Listed below are the calculated minimum direct gaps of 9 crystals of four elements. The calculations were done with evGW0@PBEsol in VASP. All structures were taken from an earlier relaxation with r2SCAN. The mean atomic mass is given for reference. It depends only on the formula and was not computed.

```
crystal     structure  minimum direct gap (eV)  mean atomic mass (u)
HfSi2GeO8          Pm                     4.42                 36.27
Sc2GaInN4          Cm                     2.47                 41.31
Si2GeSn3N8         Cm                     2.14                 42.64
ZnGa2SnN4       I-42m                     1.81                 47.45
Ba2ZrTiO6      P4/mmm                     4.10                 50.97
Sr2ZrTiO6      P4/mmm                     4.50                 41.03
ZnGa2GeN4       I-42m                     3.13                 41.69
Ag2BiSbO4          C2                     2.07                 76.31
Na2BiSbO4          C2                     2.27                 55.09
```

In most cases, a larger minimum direct gap goes together with a lower mean atomic mass. Ba2ZrTiO6 is an exception to this trend: its minimum direct gap is larger than that of Sc2GaInN4 (4.10 eV against 2.47 eV), yet its mean atomic mass is higher (50.97 u against 41.31 u). The tendency is broken again by Na2BiSbO4 and ZnGa2SnN4. For Na2BiSbO4 we find a larger minimum direct gap than for ZnGa2SnN4, namely 2.27 eV against 1.81 eV, and yet a mean atomic mass of 55.09 u, which is higher than the 47.45 u found for ZnGa2SnN4. Of all entries, Sr2ZrTiO6 shows the largest minimum direct gap, at 4.50 eV, while ZnGa2SnN4 shows the smallest minimum direct gap, at 1.81 eV. Calculations of this kind do not show whether all of these crystals can be made, and some of them exist only on paper.